### Crystals of space group F-43m compared by maximum atomic spin moments

For this exercise we calculated the maximum atomic spin moments of 13 crystals of space group F-43m with LDA, using Quantum ESPRESSO, and collected the results in the table. Mind that the mean atomic mass was not calculated in the same sense as the other columns: it is fixed by the chemical formula.

```
crystal     mean atomic mass (u)  max. spin moment of an atom (μB)
Ti2MnO4                     30.7                              3.62
MnCoAgSn                    85.1                              3.32
CrCdFeCo                    69.8                              2.57
V4CdHgO8                    46.1                              1.39
CsKMoF6                     42.4                              1.01
BaCaAlRuO6                  40.1                              0.68
CaCdNi4O8                   36.8                              0.64
ZnCdNi4O8                   38.6                              0.62
MgCdNi4O8                   35.7                              0.62
VAlFeCo                     48.2                              0.50
CdNi4HgO8                   48.3                              0.46
V4ZnCdO8                    36.4                              0.37
GaIn4CuO8                   51.5                              0.20
```

The maximum atomic spin moment ranges from 0.20 μB for GaIn4CuO8 to 3.62 μB for Ti2MnO4. In this table the mean atomic mass and the maximum atomic spin moment show no clear relation to each other. Split the table into the 3 crystals that contain cobalt and the rest. The mean maximum atomic spin moment is 2.13 μB in the first group and 0.96 μB in the second.